We calculated the formation energy and mean nearest-neighbour distance of 17 crystals of space group P6_3mc with PET-OMAD-S+D3(BJ), using UPET 0.3.1. The results are given in the table. The mean atomic mass is not a calculated result. It follows from the formula.

| crystal | formation energy (eV/atom) | mean nearest-neighbour distance (Å) | mean atomic mass (u) |
|---|---|---|---|
| WTeSe | −0.2876 | 2.5807 | 130.14 |
| Cd3Te2Se | −0.3247 | 2.6907 | 111.90 |
| MoTeSe | −0.4587 | 2.5718 | 100.84 |
| WSeS | −0.7973 | 2.4303 | 98.29 |
| Zn3TeSe2 | −0.4788 | 2.4427 | 80.28 |
| Mg3TeSe2 | −1.0209 | 2.5739 | 59.74 |
| Zn2In2S5 | −0.7035 | 2.3588 | 57.86 |
| NaSnP | −0.3310 | 2.6787 | 57.56 |
| NaCdP | −0.2026 | 2.6039 | 55.46 |
| HfSi2C3 | −0.0724 | 1.9207 | 45.12 |
| SiSnC2 | 0.3589 | 1.9436 | 42.70 |
| Al2SeS | −0.7372 | 2.3670 | 41.25 |
| AlGa2N3 | −0.9686 | 1.9086 | 34.74 |
| NaMgP | −0.4246 | 2.6071 | 26.09 |
| TiSiC2 | −0.0826 | 1.9078 | 24.99 |
| TiSi2C3 | −0.1396 | 1.8991 | 23.34 |
| SiC | −0.3125 | 1.8745 | 20.05 |

At 2.6907 Å, the mean nearest-neighbour distance of Cd3Te2Se is the largest in the set. The mean nearest-neighbour distance of SiC is the smallest, at 1.8745 Å. The mean nearest-neighbour distance tends to be larger in crystals whose mean atomic mass is higher. An exception is Zn2In2S5. Its mean atomic mass is higher than that of NaMgP (57.86 u against 26.09 u), but its mean nearest-neighbour distance is smaller: 2.3588 Å against 2.6071 Å.